# Calculated density and shear modulus of crystals that contain silver

The following table gathers calculated values of the density and shear modulus for 18 crystals that contain silver. All of them come from SevenNet-l3i5 calculations carried out in SevenNet 0.13.0.

```
crystal      structure  density (g/cm³)  shear modulus (GPa)
AgGeF6             P-1            4.282                12.05
Cs2AgPBr6       P4/mmm            4.436                11.97
AlAg2BSe4          I-4            5.251                16.06
Ag2HgSnS4         Ama2            5.374                13.31
Nb8Ag2O21         C2/m            5.826                54.77
Al7Co4Ag3         P3m1            6.000                33.60
ScAg         CsCl type            6.225                19.21
Sr2Cd5Ag5        P-6m2            7.282                14.34
AlCo2Ag2P         P3m1            7.381                26.86
Cu9Ag3Sn4           Pm            9.045                17.07
CoCu4Ag             Pm            9.127                41.12
CoCu2Ag            R3m            9.137                41.99
Co3Ni2Ag         P-3m1            9.262                66.37
Co8CuAg2Ir          Pm           10.301                50.15
Ni3Ag2AuSn2       Pmm2           10.744                22.33
Ag2Pd7           P-31m           11.143                45.59
Cu4AgIr             Pm           11.461                41.08
CuAgIrRu          P4mm           13.036                64.67
```

On the whole, the density is higher in crystals whose shear modulus is higher, although not in every case. One exception is Nb8Ag2O21: its shear modulus of 54.77 GPa is higher than that of Ni3Ag2AuSn2 (22.33 GPa), but its density, 5.826 g/cm³, is lower than the 10.744 g/cm³ of Ni3Ag2AuSn2. Of the crystals in the table, CuAgIrRu has the highest density, at 13.036 g/cm³, and AgGeF6 the lowest, at 4.282 g/cm³. Averaged over the 3 crystals that contain iridium, the density is 11.599 g/cm³, compared with 7.368 g/cm³ for the remaining ones.